### A table of maximum atomic spin moment and gap between filled and empty levels for point defects in crystals that contain oxygen

Using VASP with N12, we calculated the maximum atomic spin moment and gap between filled and empty levels of 7 point defects in crystals that contain oxygen. The results are tabulated here. All structures had previously been relaxed at the HSE06 level.

<table>
<tr><th>crystal</th><th>crystal structure</th><th>defect</th><th>max. spin moment of an atom (μB)</th><th>gap between filled and empty levels (eV)</th></tr>
<tr><td>Al4CO4</td><td>Cmc2_1</td><td>3.12% Pb</td><td>0.2</td><td>0.53</td></tr>
<tr><td>HfNb3O6</td><td>R-3</td><td>Br-doped, cell of 40 atoms</td><td>0.3</td><td>0.00</td></tr>
<tr><td>BaO</td><td>NiAs type</td><td>As-doped, cell of 48 atoms</td><td>0.3</td><td>0.27</td></tr>
<tr><td>ZrSiO4</td><td>I4_1/a</td><td>As-doped, cell of 24 atoms</td><td>0.3</td><td>0.36</td></tr>
<tr><td>Ga4GeO8</td><td>C2/m</td><td>P-doped, cell of 39 atoms</td><td>0.4</td><td>0.72</td></tr>
<tr><td>SrRuTeO6</td><td>P312</td><td>F-doped, cell of 27 atoms</td><td>1.2</td><td>0.03</td></tr>
<tr><td>SrTiO3</td><td>I4/mcm</td><td>Rh-doped, cell of 40 atoms</td><td>2.2</td><td>0.39</td></tr>
</table>

We find the smallest gap between filled and empty levels for Br-doped HfNb3O6, 0.00 eV, and the largest for P-doped Ga4GeO8, 0.72 eV. No clear relation between maximum atomic spin moment and gap between filled and empty levels is apparent in this table.